### Comparing density of states near the Fermi level and work function across films with (100) faces

To get a feel for how such data can be read, we start from a table of 17 films with (100) faces. Their density of states near the Fermi level and work function were calculated with PBE in VASP 6.6.1. The geometry of each crystal was taken from a previous relaxation, which used PBEsol as its method.

| crystal | crystal structure | film | DOS within 0.2 eV of the Fermi level (states/eV per atom) | work function (eV) |
|---|---|---|---|---|
| IrO2(100) | rutile | 11.2 Å | 0.80 | 6.04 |
| VS2(100) | rutile | 11.3 Å | 0.80 | 5.70 |
| CoNiSi4(100) | P4/nmm | 5.6 Å | 0.46 | 4.90 |
| CoNiSi2(100) | P2_1 | 4.4 Å | 0.58 | 4.72 |
| NiPdSi2(100) | Pmn2_1 | 10.2 Å | 0.38 | 4.69 |
| TaNbAsP(100) | Imm2 | 11.8 Å | 0.45 | 4.69 |
| CrNi3(100) | I4/mmm | 6.9 Å | 1.26 | 4.66 |
| Be3Ni(100) | I4/mmm | 4.7 Å | 0.39 | 4.63 |
| Ni2SiGe(100) | P2_1 | 9.2 Å | 0.38 | 4.58 |
| CuAuBi(100) | P4/nmm | 8.4 Å | 0.36 | 4.53 |
| MnGaNi2(100) | I4/mmm | 7.5 Å | 0.74 | 4.45 |
| Ta3Ga2(100) | P4/mbm | 10.3 Å | 0.66 | 4.37 |
| InFe2Sb(100) | P2_1 | 10.0 Å | 0.74 | 4.32 |
| Al6Ag(100) | C2/m | 13.0 Å | 0.43 | 4.30 |
| LaAl3Au(100) | I4mm | 4.4 Å | 0.61 | 4.10 |
| AlPb(100) | C2/m | 15.8 Å | 0.49 | 3.88 |
| TiSi(100) | Pnma | 9.7 Å | 0.56 | 2.95 |

The density of states near the Fermi level and the work function do not seem to follow each other in any clear way for the crystals listed. Reading down the column, we find that the work function is largest for IrO2(100), at 6.04 eV, and smallest for TiSi(100), at 2.95 eV.